# Mean nearest-neighbour distance and lattice parameter c in a set of crystals of the WC type that contain molybdenum

Each row is one of 8 crystals of the WC type that contain molybdenum. The mean nearest-neighbour distance and lattice parameter c come from calculations with PBEsol. The program was GPAW.

| crystal | mean nearest-neighbour distance (Å) | c (Å) |
|---|---|---|
| HfMo | 2.784 | 4.1576 |
| AgMo | 2.739 | 4.8795 |
| IrMo | 2.724 | 4.4265 |
| RhMo | 2.713 | 4.4066 |
| MoAs | 2.536 | 3.3220 |
| MoP | 2.440 | 3.1733 |
| MoC | 2.179 | 2.8043 |
| MoN | 2.165 | 2.8237 |

Compare the lattice parameter c with the mean nearest-neighbour distance. In most cases the crystal whose lattice parameter c is larger also has the larger mean nearest-neighbour distance. IrMo is an exception. Its lattice parameter c is larger than that of HfMo (4.4265 Å against 4.1576 Å). Yet its mean nearest-neighbour distance is smaller: 2.724 Å against 2.784 Å.